# Change in volume per atom and distance to the site's neighbours for a set of point defects in crystals that contain gold

This table holds the change in volume per atom and distance to the site's neighbours that I calculated for 10 point defects in crystals that contain gold. The calculations were done with EAM in LAMMPS 22 Jul 2025.

```
crystal   crystal structure                                               defect  change in volume (%)  mean distance to neighbours (Å)
CuAu7                 Fm-3m                                             3.57% Ni                -1.105                            2.798
Au                     Cmcm  6.25% Ag, +0.8% biaxial strain in the (11-20) plane                -0.072                            2.930
AuPd                   R-3m       25% Pt, +1% biaxial strain in the (0001) plane                -1.020                            2.816
NiAgAuPd                 Cm                                               25% Cu                -0.930                            2.742
AgAu3            Cu3Au type                           Pd-doped, cell of 32 atoms                -0.288                            2.850
TiAu4                  I4/m                           Mo-doped, cell of 30 atoms                -0.264                            2.895
CuAu4                  R-3m                           Ag-doped, cell of 35 atoms                -0.123                            2.881
Ag3Au            Cu3Au type                           Pt-doped, cell of 32 atoms                -0.603                            2.855
AgAu2Pd                P2/m                                             6.25% Mg                 0.681                            2.904
Au3Pt            Cu3Au type                           Ni-doped, cell of 32 atoms                -0.693                            2.827
```

In most cases I see a larger distance to the site's neighbours go along with a larger change in volume per atom. An exception is NiAgAuPd with 25% Cu: its change in volume per atom (-0.930 %) is larger than that of CuAu7 with 3.57% Ni (-1.105 %), yet its distance to the site's neighbours (2.742 Å) is smaller than that of CuAu7 with 3.57% Ni (2.798 Å). The largest change in volume per atom in the table belongs to AgAu2Pd with 6.25% Mg (0.681 %), the smallest to CuAu7 with 3.57% Ni (-1.105 %).